Values of Fermi velocity and density of states near the Fermi level in elemental crystals

Using the unnamed code and HSE06, we obtained the Fermi velocity and density of states near the Fermi level of 15 elemental crystals, listed in the table that follows. All structures were taken from an earlier relaxation with r2SCAN.

\begin{tabular}{lrrr}
\hline
crystal & structure & mean Fermi velocity (×10⁵ m/s) & DOS within 0.2 eV of the Fermi level (states/eV per atom) \\
\hline
Pd & fcc & 3.741 & 1.497 \\
Pt & fcc & 5.042 & 1.425 \\
Nb & bcc & 6.699 & 1.252 \\
Ta & bcc & 7.098 & 1.067 \\
Nb & fcc & 6.343 & 1.065 \\
Ir & hcp & 6.343 & 0.974 \\
Nb & Fddd & 6.200 & 0.925 \\
Ir & fcc & 9.563 & 0.721 \\
Ru & hcp & 7.944 & 0.646 \\
Ti & hcp & 4.445 & 0.561 \\
Sn & bcc & 16.636 & 0.512 \\
Sn & I4\_1/amd & 14.222 & 0.416 \\
Al & hcp & 16.506 & 0.361 \\
Al & fcc & 16.841 & 0.320 \\
Ag & fcc & 16.273 & 0.232 \\
\hline
\end{tabular}

The Fermi velocity and the density of states near the Fermi level largely run against each other here: a higher Fermi velocity usually comes with a lower density of states near the Fermi level. One departure concerns Ta and Ti. With 7.098 ×10⁵ m/s, Ta has a higher Fermi velocity than Ti with 4.445 ×10⁵ m/s, but its density of states near the Fermi level is higher: 1.067 states/eV per atom compared with 0.561 states/eV per atom. The tendency also fails for Nb (bcc) compared with Nb (Fddd). The Fermi velocity of Nb (bcc) is higher (6.699 ×10⁵ m/s against 6.200 ×10⁵ m/s), and yet its density of states near the Fermi level is higher than that of Nb (Fddd) (1.252 states/eV per atom against 0.925 states/eV per atom).